A table of mean nearest-neighbour distance and band gap for crystals that contain scandium

Here we look at 9 crystals that contain scandium. Their mean nearest-neighbour distance and band gap, as listed below, are results of calculations with r2SCAN, performed in VASP 6.6.1. The mean atomic mass is included for comparison. It is fixed by the formula and is not a computed result.

| crystal | mean atomic mass (u) | mean nearest-neighbour distance (Å) | band gap (eV) |
|---|---|---|---|
| ScAlB2N4 (P3m1) | 19 | 1.669 | 2.27 |
| ScAlN2 (P-6m2) | 25 | 2.038 | 2.23 |
| Sc2Si2B (I4/mmm) | 31 | 2.206 | 0.00 |
| Sc2TiSbO6 (R3) | 36 | 2.032 | 0.71 |
| KScNb2O6 (I-42m) | 37 | 2.108 | 0.00 |
| LaSc6InN8 (C2/m) | 40 | 2.228 | 0.00 |
| LaYSc2O6 (R32) | 41 | 2.125 | 4.55 |
| Sc6TlSnB2 (Fm-3m) | 61 | 2.525 | 0.00 |
| ScPt3B (Pm-3m) | 128 | 2.291 | 0.00 |

In most cases, a crystal whose mean atomic mass is higher also has a mean nearest-neighbour distance that is larger. The tendency does not hold for every pair. Compare KScNb2O6 and Sc2Si2B: KScNb2O6 has the higher mean atomic mass (37 u against 31 u), while its mean nearest-neighbour distance is smaller (2.108 Å against 2.206 Å). Among these crystals, the mean nearest-neighbour distance is largest for Sc6TlSnB2 and smallest for ScAlB2N4, with values of 2.525 Å and 1.669 Å respectively.